# Crystals that contain lithium: band gaps

The table lists the calculated band gaps of 6 crystals that contain lithium, obtained with LDA in ABINIT 10.8.3. Structural relaxation preceded the calculations and was done with HSE06. The column for mean atomic mass reflects the formula alone, not the calculations.

```
crystal,structure,band gap (eV),mean atomic mass (u)
NaLiTa2O6,R3,3.41,48.8
LiTaO3,R3c,3.79,47.2
RbLiS,P4/nmm,2.53,41.5
Li6PIO5,F-43m,5.26,21.5
Li6PBrO5,F-43m,5.33,17.9
Li6PClO5,F-43m,5.49,14.5
```

A larger band gap tends to go with a lower mean atomic mass. Although the band gap of NaLiTa2O6 is larger than that of RbLiS (3.41 eV against 2.53 eV), its mean atomic mass is higher (48.8 u against 41.5 u).

The band gap decreases steadily down the group: Li6PClO5 5.49 eV, Li6PBrO5 5.33 eV, Li6PIO5 5.26 eV. The 3 crystals that contain phosphorus have a mean band gap of 5.36 eV, the others one of 3.24 eV. Of the crystals listed, Li6PClO5 has the largest band gap (5.49 eV) and RbLiS the smallest band gap (2.53 eV). The calculations do not establish whether all of these crystals can be made, and some of them exist only on paper.